### The density and maximum zone-centre phonon frequency without LO shift of crystals that contain gold

The density and maximum zone-centre phonon frequency without LO shift of 12 crystals that contain gold were computed with PET-OMat-S. UPET was used for all runs, and the table shows the results.

```json
[
  {"crystal": "Au3SnSb", "structure": "P2/m", "density (g/cm³)": 11.5, "max. phonon at Γ, no LO shift (cm⁻¹)": 140.0},
  {"crystal": "Au3BiTe4", "structure": "C2/m", "density (g/cm³)": 9.7, "max. phonon at Γ, no LO shift (cm⁻¹)": 160.0},
  {"crystal": "LiAuIr", "structure": "Imma", "density (g/cm³)": 12.2, "max. phonon at Γ, no LO shift (cm⁻¹)": 268.8},
  {"crystal": "Ni2AuPdSn2", "structure": "P4/nmm", "density (g/cm³)": 10.6, "max. phonon at Γ, no LO shift (cm⁻¹)": 210.5},
  {"crystal": "Ni3Au", "structure": "Pmmm", "density (g/cm³)": 12.3, "max. phonon at Γ, no LO shift (cm⁻¹)": 251.3},
  {"crystal": "Mn6AlAuC2", "structure": "P4/mmm", "density (g/cm³)": 8.3, "max. phonon at Γ, no LO shift (cm⁻¹)": 671.2},
  {"crystal": "HfAu2", "structure": "I4/mmm", "density (g/cm³)": 17.0, "max. phonon at Γ, no LO shift (cm⁻¹)": 140.4},
  {"crystal": "Au5PdSn2", "structure": "Pmm2", "density (g/cm³)": 14.5, "max. phonon at Γ, no LO shift (cm⁻¹)": 125.8},
  {"crystal": "In2Cu2AgAu", "structure": "P-6m2", "density (g/cm³)": 10.2, "max. phonon at Γ, no LO shift (cm⁻¹)": 171.6},
  {"crystal": "CsAu", "structure": "CsCl type", "density (g/cm³)": 6.5, "max. phonon at Γ, no LO shift (cm⁻¹)": 47.8},
  {"crystal": "Al2Au2C3", "structure": "R3m", "density (g/cm³)": 8.4, "max. phonon at Γ, no LO shift (cm⁻¹)": 646.3},
  {"crystal": "Au3Pd4Sn2", "structure": "P-3m1", "density (g/cm³)": 11.1, "max. phonon at Γ, no LO shift (cm⁻¹)": 170.7}
]
```

No clear link between the density and the maximum zone-centre phonon frequency without LO shift appears in these results. The maximum zone-centre phonon frequency without LO shift ranges from 47.8 cm⁻¹ for CsAu to 671.2 cm⁻¹ for Mn6AlAuC2.